**Maximum atomic spin moment and mean nearest-neighbour distance of films with (001) faces from calculation**

We calculate the maximum atomic spin moment and mean nearest-neighbour distance of 8 films with (001) faces with PBE, using Quantum ESPRESSO, and collect the results in the table below.

```
crystal       crystal structure                     film  max. spin moment of an atom (μB)  mean nearest-neighbour distance (Å)
Co(001)                   Fd-3m                    6.0 Å                              1.90                               2.3122
MnO2(001)                rutile                    4.3 Å                              2.58                               1.8068
VO2(001)                 rutile                    4.3 Å                              0.63                               1.8107
Mn3CrB4(001)                  –   8 Å, Cr at the surface                              1.83                               1.9354
Ag3Ir2(001)                   –  10 Å, Ir at the surface                              1.20                               2.8576
Ni3Pt(001)                 C2/c                    3.7 Å                              0.88                               2.4382
FeCoNi(001)                   –  12 Å, Fe at the surface                              2.88                               2.4416
CoAs(001)                  Pnma                    5.9 Å                              0.00                               2.3254
```

FeCoNi(001) has the largest maximum atomic spin moment in the table, 2.88 μB, and CoAs(001) has the smallest, 0.00 μB. In this table the maximum atomic spin moment does not follow the mean nearest-neighbour distance in any clear way. A similar mean nearest-neighbour distance does not guarantee a similar maximum atomic spin moment: MnO2(001) and VO2(001) have 1.8068 Å and 1.8107 Å, but 2.58 μB and 0.63 μB.